We calculated the band gap and maximum zone-centre phonon frequency without LO shift of 9 crystals that contain molybdenum with rVV10, using the unnamed plane-wave code, and collected the results in the table below.

| crystal | band gap (eV) | max. phonon at Γ, no LO shift (cm⁻¹) |
|---|---|---|
| MoTeSe (Pmn2_1) | 0.00 | 295.12 |
| MoTeSe (P-6m2) | 0.48 | 315.92 |
| MoSeS (P3m1) | 0.00 | 358.62 |
| ReMoSeS3 (Pm) | 0.00 | 378.17 |
| Mo4Te5S3 (P3m1) | 0.00 | 382.38 |
| MoS2 (R3m) | 0.83 | 440.53 |
| ZnMoO4 (C2/c) | 2.54 | 847.84 |
| MoO3 (P2_1/m) | 1.87 | 994.66 |
| WMo3O12 (Pm) | 1.44 | 1007.95 |

On the whole, the band gap and the maximum zone-centre phonon frequency without LO shift rise together, though not in every case. MoTeSe (P-6m2) and Mo4Te5S3 are an exception. MoTeSe (P-6m2) has a larger band gap than Mo4Te5S3 (0.48 eV and 0.00 eV), but a lower maximum zone-centre phonon frequency without LO shift (315.92 cm⁻¹ and 382.38 cm⁻¹). Averaged over the 3 crystals that contain oxygen, the maximum zone-centre phonon frequency without LO shift is 950.15 cm⁻¹. For the others it is 361.79 cm⁻¹.